### Calculated maximum atomic spin moments of crystals that contain aluminium

The following table holds results for 12 crystals that contain aluminium, namely their maximum atomic spin moments. These were computed with SCAN in VASP 6.6.1. The calculations start from structures that were relaxed earlier with PBE. The mean atomic mass in the table is not a result of the calculations. It follows directly from the chemical formula.

\begin{tabular}{lrr}
\hline
crystal & mean atomic mass (u) & max. spin moment of an atom (μB) \\
\hline
AlFeN2O8 (C2) & 19.90 & 4.1 \\
Al5CoNi3Ru (Amm2) & 47.10 & 1.2 \\
Mn2AlO4 (I4\_1/amd) & 28.69 & 4.1 \\
AlFeBi2O6 (R3) & 59.68 & 4.1 \\
AlFe2BiO6 (R3) & 44.36 & 4.0 \\
La3Ti2AlO9 (P-3m1) & 45.56 & 0.7 \\
CrAl3O6 (R3) & 22.89 & 2.8 \\
AlMo4Se8 (R3m) & 80.20 & 0.2 \\
Al5CoNi2PtRu (Amm2) & 60.74 & 1.3 \\
Al4CoNi2Pt (P4mm) & 59.92 & 0.9 \\
Al2CoPt (P4/mmm) & 76.99 & 1.0 \\
AlMo4Se8 (F-43m) & 80.20 & 0.2 \\
\hline
\end{tabular}

For AlFeBi2O6 the mean atomic mass is 59.68 u, and for Al5CoNi2PtRu it is 60.74 u, which is almost the same. The maximum atomic spin moment, on the other hand, is 4.1 μB for AlFeBi2O6 and 1.3 μB for Al5CoNi2PtRu. The maximum atomic spin moment mostly runs against the mean atomic mass, so that a higher mean atomic mass tends to come with a smaller maximum atomic spin moment. La3Ti2AlO9 and Al5CoNi2PtRu are one counterexample. The mean atomic mass of Al5CoNi2PtRu (60.74 u) is higher than that of La3Ti2AlO9 (45.56 u), but the maximum atomic spin moment of Al5CoNi2PtRu (1.3 μB) is larger than that of La3Ti2AlO9 (0.7 μB). Taken together, the 3 crystals in the table that contain iron have a mean maximum atomic spin moment of 4.1 μB. For the other crystals, the mean is 1.4 μB.